For 10 crystals of space group Pm, we calculated the band gap and volume per atom with PBE in ABINIT 10.8.3, and the results are listed in the table.

| crystal | band gap (eV) | volume per atom (Å³) |
|---|---|---|
| Al4Sb2AsP | 0.714 | 25.8 |
| AlGa2BP4 | 0.757 | 18.4 |
| AlIn3Sb3As | 0.000 | 32.9 |
| Al3GaP2N2 | 0.645 | 15.2 |
| Sc2AlBP4 | 0.000 | 19.6 |
| Ga10SbAsP8 | 0.270 | 22.0 |
| Li8Ge2SO7 | 2.860 | 10.9 |
| Al3BP2N2 | 0.612 | 13.3 |
| Ga4Sb2AsP | 0.000 | 26.0 |
| Si2GeSnO8 | 2.063 | 9.5 |

The volume per atom runs from 9.5 Å³ for Si2GeSnO8 up to 32.9 Å³ for AlIn3Sb3As. Here volume per atom and band gap tend to go in opposite directions: where the volume per atom is larger, the band gap is mostly smaller. The tendency does not hold everywhere. Take Al4Sb2AsP and Sc2AlBP4: Al4Sb2AsP has the larger volume per atom, 25.8 Å³ against 19.6 Å³, but its band gap of 0.714 eV is larger than the 0.000 eV of Sc2AlBP4. Averaged over the 4 crystals that contain antimony, the volume per atom is 26.7 Å³, compared with 14.5 Å³ for the remaining ones.

The band gaps given here come from PBE, which usually gives smaller values than measurements. The volumes here come from PBE, which usually gives values slightly larger than measured. The densities are correspondingly slightly too low. Not every crystal in this list is necessarily one that can be made. Calculations like these do not decide that, and some of the crystals exist only on paper.